## Density of states near the Fermi level, maximum shift of a host atom and outward shift of the neighbours of aluminium vacancies in crystals that contain copper

The table below lists density of states near the Fermi level, maximum shift of a host atom and outward shift of the neighbours for 8 aluminium vacancies in crystals that contain copper, calculated with PBEsol in VASP 6.6.1.

```
crystal   crystal structure                                                       defect  DOS within 0.4 eV of the Fermi level (states/eV per atom)  max. shift of a host atom (Å)  mean outward shift of neighbours (Å)
Al5Cu4Ir               P4/m                   Al vacancy (8-fold site), cell of 29 atoms                                                      0.272                            0.2                                 -0.22
AlCu3                  Pmmm                                 Al vacancy, cell of 31 atoms                                                      0.298                            0.1                                 -0.04
Al6CuPt2              P-3m1         Al vacancy (next to 6 Al and 4 Pt), cell of 35 atoms                                                      0.356                            0.0                                 -0.01
Al5CuMo2             P4/mmm   Al vacancy (next to 6 Al, 2 Cu and 4 Mo), cell of 31 atoms                                                      0.362                            0.2                                 -0.05
Al2Cu                I4/mcm                                 Al vacancy, cell of 23 atoms                                                      0.372                            0.2                                 -0.03
Al8Cu3Pt               C222  Al vacancy (next to 11 Al, 2 Cu and 2 Pt), cell of 35 atoms                                                      0.378                            0.1                                 -0.02
TaAl10Cu                R-3  Al vacancy (next to 10 Al, 1 Cu and 1 Ta), cell of 35 atoms                                                      0.387                            0.3                                 -0.06
Al4Cu                  Immm         Al vacancy (next to 8 Al and 4 Cu), cell of 34 atoms                                                      0.389                            0.6                                 -0.07
```

Of all entries, the Al vacancy in Al6CuPt2 has the largest outward shift of the neighbours, at -0.01 Å. The Al vacancy in Al5Cu4Ir has the smallest, at -0.22 Å. Sorting by outward shift of the neighbours roughly reverses the order by maximum shift of a host atom, with a larger outward shift of the neighbours usually meaning a smaller maximum shift of a host atom. The Al vacancy in TaAl10Cu and the Al vacancy in Al5Cu4Ir do not fit the tendency. The outward shift of the neighbours of the Al vacancy in TaAl10Cu is larger (-0.06 Å against -0.22 Å), while its maximum shift of a host atom is larger (0.3 Å against 0.2 Å).